Computed minimum direct gaps of crystals that contain titanium

The table lists the minimum direct gaps of 8 crystals that contain titanium, calculated at the HSE06 level with the unnamed plane-wave code. Structural relaxation preceded the present calculations and was carried out with PBEsol. Values of the mean atomic mass follow from the formula of each crystal and are not calculation results.

| crystal | mean atomic mass (u) | minimum direct gap (eV) |
|---|---|---|
| HfTiO4 (P4/mmm) | 48.4 | 2.98 |
| Ti2GeSnO8 (Pmmm) | 34.6 | 3.05 |
| TiO2 (rutile) | 26.6 | 3.40 |
| KLaTi2O6 (Amm2) | 37.0 | 3.59 |
| HfTiPb2O6 (P4mm) | 73.7 | 3.96 |
| Sr2HfTiO6 (I4/m) | 49.8 | 4.40 |
| TiSi2O6 (C222) | 22.2 | 6.11 |
| Hf2TiO6 (C222) | 55.6 | 6.18 |

Among the crystals considered, Hf2TiO6 has the largest minimum direct gap (6.18 eV), while HfTiO4 has the smallest (2.98 eV). A comparison of the mean atomic mass with the minimum direct gap yields no discernible pattern across this set.